**Crystals of four elements, calculated formation energy and net spin moment per atom outside the frozen 4f shells**

This entry records formation energy and net spin moment per atom outside the frozen 4f shells for 9 crystals of four elements. None of the values are measured: each comes from a PBE+U calculation in VASP.

| crystal | formation energy (eV/atom) | net moment per atom, without frozen 4f (μB) |
|---|---|---|
| NdVPb2O6 (C2/c) | -2.33 | 0.000 |
| Sr2NdNi3O8 (P4/mmm) | -2.10 | 0.214 |
| KHoCrO4 (P2_12_12_1) | -2.69 | 0.286 |
| KTmCoF6 (P321) | -3.47 | 0.333 |
| BaDyMn2O6 (Cmmm) | -2.71 | 0.700 |
| NdEuCuS3 (Pnma) | -1.90 | 1.167 |
| EuTmMnC2 (Pnma) | -0.12 | 1.346 |
| Eu2TbCo3Pb (Cmcm) | -0.03 | 1.669 |
| NdGd3Cu2Si6 (P6/mmm) | -0.71 | 1.808 |

By and large, the net spin moment per atom outside the frozen 4f shells rises with the formation energy. Crystals whose formation energy is higher tend to have a net spin moment per atom outside the frozen 4f shells that is larger. Compare NdVPb2O6 and KTmCoF6. Although NdVPb2O6 has the higher formation energy (-2.33 eV/atom, with -3.47 eV/atom for KTmCoF6), its net spin moment per atom outside the frozen 4f shells is smaller, at 0.000 μB against 0.333 μB. A further case: Sr2NdNi3O8 has a higher formation energy than BaDyMn2O6 (-2.10 eV/atom as opposed to -2.71 eV/atom), and yet the net spin moment per atom outside the frozen 4f shells of Sr2NdNi3O8, 0.214 μB, is smaller than that of BaDyMn2O6, 0.700 μB. Taking only the 3 crystals that contain europium gives a mean formation energy of -0.68 eV/atom. The rest of the table gives -2.33 eV/atom. The highest formation energy in the table belongs to Eu2TbCo3Pb (-0.03 eV/atom), and the lowest to KTmCoF6 (-3.47 eV/atom).